This table gives calculated values, not measured ones: the volume per atom, lattice parameter c and formation energy of 7 crystals of space group R-3m that contain nitrogen, obtained with optPBE-vdW in VASP.

| crystal | volume per atom (Å³) | c (Å) | formation energy (eV/atom) |
|---|---|---|---|
| TiVN2 | 9.23 | 14.476 | -1.4975 |
| CdCN2 | 13.77 | 14.700 | -0.0126 |
| TiAlN2 | 9.13 | 14.757 | -1.5177 |
| TiMoN2 | 9.96 | 15.153 | -1.0663 |
| TiNbN2 | 10.29 | 15.213 | -1.5018 |
| CdSiN2 | 16.11 | 16.846 | 0.3590 |
| CdGeN2 | 17.04 | 17.132 | 0.6717 |

In general, the volume per atom rises with the lattice parameter c, although not in every case. TiMoN2 departs from this tendency: its lattice parameter c is larger than that of CdCN2 (15.153 Å against 14.700 Å), yet its volume per atom is smaller (9.96 Å³ against 13.77 Å³). In the series CdCN2 14.700 Å, CdSiN2 16.846 Å, CdGeN2 17.132 Å, one element moves down its group from entry to entry, and the lattice parameter c increases every time.